# Zinc-doped crystals compared by substitution energy, change in volume per atom and distance to the site's neighbours

The table lists the substitution energy, change in volume per atom and distance to the site's neighbours of 12 zinc-doped crystals, calculated with PBEsol in the unnamed code.

```
crystal       crystal structure                      defect  substitution energy (eV)  change in volume (%)  mean distance to neighbours (Å)
LuCu2O4                  I4_1/a  Zn-doped, cell of 28 atoms                     -1.14                   0.6                           1.9885
IrO2                     rutile  Zn-doped, cell of 24 atoms                     -0.86                   0.1                           2.0212
CuAu                     P4/mmm  Zn-doped, cell of 32 atoms                     -0.38                   0.4                           2.7458
Al6Ge5                     R-3c  Zn-doped, cell of 44 atoms                      0.34                  -0.3                           2.5758
Ti3In                  P6_3/mmc  Zn-doped, cell of 24 atoms                      0.44                  -1.6                           2.8525
AlGaIn2SbAs3                 Pm  Zn-doped, cell of 32 atoms                      0.49                  -0.7                           2.4779
Ga5InAs6                   P3m1  Zn-doped, cell of 48 atoms                      0.50                  -0.5                           2.4294
Ga4AsP3                    Amm2  Zn-doped, cell of 32 atoms                      0.80                  -0.3                           2.3700
MgB2                     P6/mmm  Zn-doped, cell of 72 atoms                      1.22                  -0.3                           2.4794
Al5As2P3                  I-4m2  Zn-doped, cell of 50 atoms                      1.40                  -0.1                           2.4196
AlGa2InO6                    Cm  Zn-doped, cell of 40 atoms                      2.88                   0.6                           1.9742
Al2O3                       R3m  Zn-doped, cell of 35 atoms                      5.38                   1.0                           2.1082
```

Comparing distance to the site's neighbours with substitution energy across the table reveals no clear pattern.